Set: 11 crystals of space group P-6m2 that contain germanium. Quantities: formation energy and elastic constant C12. Source: PET-OMat-S calculations in UPET.

| crystal | formation energy (eV/atom) | C12 (GPa) |
|---|---|---|
| Ir4SiGe | -0.13 | 376.82 |
| VCo2Ir2Ge | -0.08 | 332.76 |
| Co2Pt2SiGe | -0.26 | 320.02 |
| Pd4SiGe | -0.46 | 217.91 |
| CdNi2Cu2Ge | 0.02 | 142.65 |
| CdNi2Au2Ge | 0.02 | 123.97 |
| Ti4SiGe | -0.60 | 116.87 |
| CdNi2Ag2Ge | 0.06 | 100.51 |
| NbCo6Si2Ge4 | -0.34 | 95.94 |
| LaGePb | -0.43 | 84.15 |
| Fe2GeSn | -0.03 | 72.94 |

Top of the range in formation energy: CdNi2Ag2Ge, 0.06 eV/atom. Bottom: Ti4SiGe, -0.60 eV/atom. The elastic constant C12 and the formation energy show no clear relation in this table. Mean formation energy: 0.03 eV/atom for the 3 crystals that contain cadmium, -0.29 eV/atom for the others. CdNi2Cu2Ge 0.02 eV/atom, CdNi2Ag2Ge 0.06 eV/atom, CdNi2Au2Ge 0.02 eV/atom. Here one element moves down its group, but the formation energy neither rises nor falls all the way.